Density, volume per atom and formation energy of crystals of four elements

Below are density, volume per atom and formation energy of 7 crystals of four elements, calculated with PBEsol using CP2K.

```
crystal	density (g/cm³)	volume per atom (Å³)	formation energy (eV/atom)
Cd4TeSeS2 (P3m1)	5.2	28.54	-0.51
AlInCu2O4 (P-3m1)	5.8	11.98	-1.50
Co2NiPtSi8 (C2/m)	6.1	13.47	-0.50
TiSiPb2O6 (Fm-3m)	8.7	11.24	-2.23
CoNi3Pt2Si6 (P4mm)	8.8	12.47	-0.53
PtRuSiGe (P2_1)	10.8	15.22	-0.40
CoPt3Si2Ge2 (P4mm)	12.1	14.48	-0.40
```

The largest volume per atom belongs to Cd4TeSeS2 (28.54 Å³) and the smallest to TiSiPb2O6 (11.24 Å³). Where the volume per atom is larger, the formation energy is mostly higher as well. Cd4TeSeS2 breaks the pattern relative to CoPt3Si2Ge2, with a larger volume per atom (28.54 Å³ vs 14.48 Å³) but a lower formation energy (-0.51 eV/atom vs -0.40 eV/atom).